I calculated the distance to the site's neighbours, change in volume per atom and density of states near the Fermi level of 15 point defects in crystals that contain aluminium with r2SCAN, using VASP, and the table lists the results.

```
crystal,crystal structure,defect,mean distance to neighbours (Å),change in volume (%),DOS within 0.4 eV of the Fermi level (states/eV per atom)
TiTa3Al2C2,P3m1,"N-doped, cell of 32 atoms",2.1753,-0.361,0.33
Ti3Nb3Al2C4,P3m1,11.1% Sc,2.2309,1.201,0.29
AlCo,CsCl type,"Ni-doped, cell of 32 atoms",2.4592,0.323,0.49
AlGaNi2,Heusler,"Zn-doped, cell of 32 atoms",2.5059,0.009,0.45
SrAl2Si2,P-3m1,"Zn-doped, cell of 30 atoms",2.5473,-0.156,0.14
Al2CuIr,P4/mmm,25% Zn,2.5916,-0.028,0.26
AlFe3,Cu3Au type,8.33% Pd,2.6332,2.545,0.49
TiAlCu2,Heusler,"Ag-doped, cell of 32 atoms",2.6752,1.501,0.41
Al4CuPt3,R3,25% Sn,2.7467,8.194,0.27
NbAlRu2,Heusler,"Pb-doped, cell of 32 atoms",2.7504,1.654,0.36
Al7Co,P2/m,3.57% Ge,2.8343,0.197,0.42
TiAl,C2/m,"Nb-doped, cell of 36 atoms",2.8581,0.236,0.62
Al5Cu,P-3m1,"Pb-doped, cell of 24 atoms",2.8803,4.405,0.37
ZrAl3,I4/mmm,4.17% Ga,2.9287,-0.097,0.24
Nb2AlC,P6_3/mmc,"Zn-doped, cell of 32 atoms",2.9838,-0.006,0.35
```

No crystal here exceeds the distance to the site's neighbours of Zn-doped Nb2AlC, which is 2.9838 Å, and none falls below that of N-doped TiTa3Al2C2, which is 2.1753 Å. The change in volume per atom does not follow the distance to the site's neighbours in any clear way here.